# Crystals of space group Immm, computed volume per atom and density

For 11 crystals of space group Immm, the volume per atom and density were calculated in SevenNet with SevenNet-l3i5. The results are tabulated here. Mean atomic mass: from the formula, not computed.

| crystal | mean atomic mass (u) | volume per atom (Å³) | density (g/cm³) |
|---|---|---|---|
| Mg2SnO3 | 36 | 11.98 | 4.975 |
| Ru3WO8 | 51 | 11.20 | 7.599 |
| W3Mo | 162 | 16.14 | 16.650 |
| Ir3WO8 | 74 | 11.30 | 10.880 |
| NiPt2Si6 | 69 | 15.26 | 7.463 |
| Hf2SnO6 | 64 | 11.07 | 9.531 |
| Co2NiSi6 | 38 | 12.89 | 4.941 |
| Hf2TiS6 | 66 | 19.24 | 5.728 |
| YAl2N3 | 31 | 10.76 | 4.757 |
| Al2CuAg2 | 67 | 15.86 | 6.978 |
| Li2CuO2 | 22 | 10.14 | 3.583 |

- In most cases, the mean atomic mass is higher where the density is higher.
- Ru3WO8 has a higher density than Hf2TiS6 (7.599 g/cm³ against 5.728 g/cm³). Its mean atomic mass is nevertheless lower: 51 u against 66 u.
- Volume per atom 19.24 Å³ for Hf2TiS6, 11.20 Å³ for Ru3WO8. This difference accounts for the lower density of Hf2TiS6, whose atoms are heavier.
- For W3Mo the density is 16.650 g/cm³, the highest density listed. For Li2CuO2 it is 3.583 g/cm³, the lowest density listed.